For 6 crystals of space group R-3m, the effective hole mass and band gap given here were calculated with r2SCAN+D3(BJ), using GPAW. The mean atomic mass is not a result of the calculations but follows directly from the formula.

<table>
<tr><th>crystal</th><th>hole mass (mₑ)</th><th>mean atomic mass (u)</th><th>band gap (eV)</th></tr>
<tr><td>MgCl2</td><td>1.3</td><td>31.74</td><td>6.447</td></tr>
<tr><td>LiAlO2</td><td>1.8</td><td>16.48</td><td>7.475</td></tr>
<tr><td>Li9PN2</td><td>1.1</td><td>10.12</td><td>1.349</td></tr>
<tr><td>GaP</td><td>0.2</td><td>50.35</td><td>1.015</td></tr>
<tr><td>Bi2Se3</td><td>0.3</td><td>130.97</td><td>0.589</td></tr>
<tr><td>Bi2Te3</td><td>0.1</td><td>160.15</td><td>0.654</td></tr>
</table>

Crystals with a larger band gap mostly also have a larger effective hole mass. Not every pair follows the pattern. For GaP and Bi2Se3, the band gaps are 1.015 eV and 0.589 eV, so GaP has the larger band gap, yet the effective hole masses are 0.2 mₑ and 0.3 mₑ, and the effective hole mass of GaP is the smaller one. The effective hole mass ranges from 0.1 mₑ for Bi2Te3 to 1.8 mₑ for LiAlO2.